Crystals that contain selenium: density and density of states near the Fermi level

This entry collects density and density of states near the Fermi level of 12 crystals that contain selenium. We calculated everything with r2SCAN+D3(BJ), using GPAW.

```
crystal             density (g/cm³)  DOS within 0.2 eV of the Fermi level (states/eV per atom)
MgSnTeSe (P-6m2)               4.11                                                        0.5
Hf3Te2Se2S2 (C2/m)             7.09                                                        0.1
CdSnTeSe (P-6m2)               5.06                                                        0.2
PtSe2 (CdI2 type)              9.41                                                        0.2
TaSnSe4 (P-3m1)                7.08                                                        0.4
NbMoTeSe3 (P3m1)               6.84                                                        0.5
TaNbSeS3 (P3m1)                6.17                                                        0.8
CuSe (Pmmn)                    6.60                                                        0.4
ZrHfTe2Se2 (P-3m1)             6.79                                                        0.2
NbPtTe2Se2 (Pm)                8.01                                                        0.6
ZrTeSe2 (Pm)                   6.07                                                        0.1
Sn2TeSe3 (P3m1)                6.24                                                        0.5
```

The density of PtSe2 is highest in the table at 9.41 g/cm³, while that of MgSnTeSe is lowest at 4.11 g/cm³. Sorting by density of states near the Fermi level leaves the density column without any clear trend. Mean density: 5.62 g/cm³ for the 4 crystals that contain tin, 7.12 g/cm³ for all others.